Listed here are 10 crystals of space group P3m1 with their Young's modulus, density of states near the Fermi level, band gap and elastic constant C33, as calculated with PBE in the unnamed plane-wave code.

```
crystal    Young's modulus (GPa)  DOS within 0.2 eV of the Fermi level (states/eV per atom)  band gap (eV)  C33 (GPa)
Si3Ge2C                      138                                                        0.1          0.000      231.8
Al3NiPt                      197                                                        0.2          0.000      285.1
HfVWC3                       443                                                        0.5          0.000      471.6
GaInAs2N4                     75                                                        0.1          0.000      171.3
InB3N4                       353                                                        0.1          0.000      574.2
In2BSb2P                      64                                                        0.1          0.000      113.8
Ge2Pb3C                       47                                                        0.3          0.000       80.6
Si2SnPb5                      35                                                        0.3          0.000       59.0
Si2Pb                         77                                                        0.1          0.000      104.9
Ga2PN                        138                                                        0.1          0.000      234.6
```

On the whole, the Young's modulus is higher where the elastic constant C33 is higher. GaInAs2N4 has a higher elastic constant C33 than Si2Pb (171.3 GPa against 104.9 GPa), yet its Young's modulus is lower: 75 GPa against 77 GPa.